To get a feel for how such data can be read, we start from a table of 10 crystals of space group P4/nmm. Their effective electron mass, band gap and formation energy were calculated with r2SCAN+rVV10 in VASP.

```
crystal  electron mass (mₑ)  band gap (eV)  formation energy (eV/atom)
MgGeO2                 0.41          1.046                     −1.7952
CdGeO2                 0.57          1.567                     −0.9443
CdSnO2                 0.45          1.011                     −1.1833
SnPbBr4                0.33          1.427                     −0.9931
MgPbO2                 0.44          2.267                     −1.9659
SnPbF4                 0.64          3.615                     −2.5454
SnPbCl4                0.37          2.089                     −1.2063
MgSnS2                 0.59          0.723                     −0.8591
MgSnSe2                0.48          0.474                     −0.6802
CdPbO2                 0.47          1.548                     −1.1489
```

The effective electron mass and the formation energy do not seem to follow each other in any clear way for the crystals listed.